**Point defects in crystals that contain barium: computed density of states near the Fermi level and defect formation energy**

Listed here are the density of states near the Fermi level and defect formation energy of 17 point defects in crystals that contain barium. All values were obtained from PBEsol calculations run in VASP.

| crystal | crystal structure | defect | DOS within 0.4 eV of the Fermi level (states/eV per atom) | defect formation energy (eV) |
|---|---|---|---|---|
| KBaNa4 | P-6m2 | Na-on-K antisite, cell of 36 atoms | 0.75 | 0.1 |
| BaCdSnH2 | P3m1 | Sn-on-Cd antisite, cell of 40 atoms | 0.13 | 0.6 |
| BaPd2 | cubic Laves | Pd vacancy, cell of 23 atoms | 0.28 | 0.7 |
| BaSn3 | P6_3/mmc | Ba vacancy, cell of 23 atoms | 0.49 | 0.7 |
| Ba3NaN | P6_3/mmc | B interstitial, cell of 31 atoms | 0.83 | 0.8 |
| BaPd2As2 | P4/mmm | As vacancy, cell of 29 atoms | 0.46 | 1.7 |
| Ba2SiGe | Amm2 | Ba vacancy (next to 8 Ba, 4 Ge and 3 Si), cell of 27 atoms | 0.44 | 2.1 |
| BaCu4As2 | R-3m | Ba vacancy, cell of 27 atoms | 0.27 | 2.7 |
| BaAl4 | I4/mmm | Al interstitial, cell of 26 atoms | 0.36 | 3.0 |
| BaMg4Si3 | P4/mmm | Ba vacancy, cell of 31 atoms | 0.23 | 3.2 |
| BaMn2As2 | I4/mmm | As vacancy, cell of 24 atoms | 0.51 | 3.4 |
| Ba3ZrRu2O9 | P6_3/mmc | O vacancy (next to 2 Ru), cell of 29 atoms | 0.46 | 3.7 |
| Ba2TiRuO6 | P4/mmm | O vacancy (next to 2 Ru), cell of 29 atoms | 0.37 | 3.9 |
| BaRu2As2 | I4/mmm | Ru-on-As antisite, cell of 25 atoms | 0.71 | 4.3 |
| BaTi2As2O | P4/mmm | O vacancy, cell of 23 atoms | 0.66 | 5.7 |
| Ba2NbFeO6 | P4/mmm | Ba vacancy, cell of 29 atoms | 0.17 | 6.4 |
| Ba3HfNb2O9 | P4/mmm | O vacancy (site 4 of 4), cell of 29 atoms | 0.32 | 6.7 |

In this set of crystals, density of states near the Fermi level and defect formation energy do not appear to be related in any clear way. All defects are taken as neutral, with energies given relative to the pure elements as the source and sink of atoms.